Here are calculated values for 8 crystals of space group Pm that contain sulfur, covering mean nearest-neighbour distance, density and lattice parameter b, obtained with PBE+D3(BJ) using VASP.

```
crystal         mean nearest-neighbour distance (Å)  density (g/cm³)   b (Å)
WMoSeS3                                        2.42            6.998  3.1829
ZrTiSeS5                                       2.34            4.004  3.5199
NbBiSe2S2                                      2.52            5.981  3.6759
Bi4Sb4Te6Se3S3                                 2.94            6.924  4.1698
Sn2SeS3                                        2.61            4.899  3.7125
TiMo3Se4S4                                     2.44            5.768  3.2393
ZrTaTeS3                                       2.54            6.267  3.5185
NbMoSe2S2                                      2.46            5.951  3.2875
```

Crystals with a larger mean nearest-neighbour distance tend to have a larger lattice parameter b as well, though the trend is not strict. One pair that goes against the trend is TiMo3Se4S4 and ZrTiSeS5. The mean nearest-neighbour distance is 2.44 Å for TiMo3Se4S4 and 2.34 Å for ZrTiSeS5, while the lattice parameter b is 3.2393 Å and 3.5199 Å, so the lattice parameter b of TiMo3Se4S4 is smaller despite its larger mean nearest-neighbour distance. Of all the entries, Bi4Sb4Te6Se3S3 shows the largest lattice parameter b (4.1698 Å) and WMoSeS3 the smallest (3.1829 Å).